## The calculated volume per atom, density and formation energy of a set of crystals of space group P2/m

Using PBEsol in VASP, we calculated the volume per atom, density and formation energy of 18 crystals of space group P2/m, and the results are collected in the table below. The mean atomic mass is given by the formula of each crystal, not by the calculations.

| crystal | volume per atom (Å³) | mean atomic mass (u) | density (g/cm³) | formation energy (eV/atom) |
|---|---|---|---|---|
| CoNiPt2 | 13.036 | 127 | 16.171 | -0.0285 |
| Fe5Ni3Pt2 | 11.912 | 85 | 11.786 | -0.0867 |
| HfVMo2 | 15.872 | 105 | 11.020 | 0.0361 |
| HfNbW2O8 | 11.608 | 64 | 9.144 | -2.4421 |
| In4Cu3Au | 19.239 | 106 | 9.137 | -0.0330 |
| Fe3Co3Ni2 | 10.694 | 58 | 8.962 | 0.0166 |
| Al7Ni5Pt2 | 12.492 | 62 | 8.284 | -0.7558 |
| Al2RhRu | 13.137 | 64 | 8.151 | -0.8923 |
| Zr6HfTiN8 | 11.460 | 55 | 8.022 | -1.9541 |
| IrMo3O8 | 11.065 | 51 | 7.605 | -1.6336 |
| HfNbRu2O8 | 11.229 | 50 | 7.413 | -2.0844 |
| Cr3FeAs4 | 14.901 | 64 | 7.125 | -0.1506 |
| MgScTe2I | 28.485 | 90 | 5.262 | -0.8637 |
| Sc4Al2GaInN8 | 10.528 | 33 | 5.229 | -1.2727 |
| CrRuB8 | 7.661 | 24 | 5.192 | -0.1954 |
| MnFeB8 | 7.082 | 20 | 4.625 | -0.2824 |
| Sc5AlN6 | 10.749 | 28 | 4.323 | -1.9177 |
| Li7AgO4 | 12.386 | 18 | 2.463 | -1.4323 |

- No crystal in the table has a density above that of CoNiPt2, which comes to 16.171 g/cm³, and none falls below that of Li7AgO4, at 2.463 g/cm³.
- As a loose trend, the density is higher in those crystals whose mean atomic mass is higher.
- The comparison of MgScTe2I with Fe3Co3Ni2 goes against the trend. With 90 u to 58 u, MgScTe2I has the higher mean atomic mass, but with 5.262 g/cm³ to 8.962 g/cm³, its density is the lower of the two.
- One might expect the crystal with heavier atoms to be denser, but MgScTe2I is less dense than Fe3Co3Ni2. Its atoms occupy 28.485 Å³ each, against 10.694 Å³, and since density is mass per volume, that difference decides the matter.
- The 3 crystals that contain platinum have a mean density of 12.080 g/cm³, against 6.912 g/cm³ for the rest.